## Table of mean nearest-neighbour distance, minimum optical phonon frequency and density for crystals that contain oxygen

Below are mean nearest-neighbour distance, minimum optical phonon frequency and density of 12 crystals that contain oxygen. We calculated them with VASP 6.6.1 at the SOGGA level. The column for mean atomic mass comes from the formula alone.

\begin{tabular}{lrrrr}
\hline
crystal & mean atomic mass (u) & mean nearest-neighbour distance (Å) & min. optical phonon at Γ (cm⁻¹) & density (g/cm³) \\
\hline
LiTaO3 (cubic perovskite) & 47 & 2.126 & -225.12 & 6.5 \\
CdCoO2 (P4/nmm) & 51 & 2.054 & -189.70 & 7.5 \\
BaTiO3 (P4mm) & 47 & 2.089 & -106.10 & 6.2 \\
Cu2O (Pn-3m) & 48 & 1.827 & 67.02 & 6.3 \\
LiNbO2 (P6\_3/mmc) & 33 & 2.103 & 73.05 & 5.9 \\
MgCdO2 (P4/nmm) & 42 & 2.118 & 80.44 & 6.2 \\
LaLuO3 (P-6m2) & 72 & 2.285 & 84.78 & 6.2 \\
BaTiO3 (R-3) & 47 & 2.045 & 111.10 & 5.6 \\
LaScO3 (P-6m2) & 46 & 2.206 & 112.71 & 4.2 \\
SrTiO3 (R-3) & 37 & 1.999 & 135.22 & 4.7 \\
GeO2 (rutile) & 35 & 1.882 & 149.16 & 6.2 \\
MgTiO3 (R-3) & 24 & 1.899 & 223.64 & 3.9 \\
\hline
\end{tabular}

The highest minimum optical phonon frequency in the table belongs to MgTiO3, at 223.64 cm⁻¹. The lowest belongs to LiTaO3, at -225.12 cm⁻¹. Crystals with a higher minimum optical phonon frequency mostly have a lower density. Compare GeO2 (minimum optical phonon frequency 149.16 cm⁻¹, density 6.2 g/cm³) with BaTiO3 (R-3) (minimum optical phonon frequency 111.10 cm⁻¹, density 5.6 g/cm³). Here the crystal with the higher minimum optical phonon frequency has the higher density. A negative frequency in the table below is an imaginary one. Its presence tells us the structure cannot stay in this form.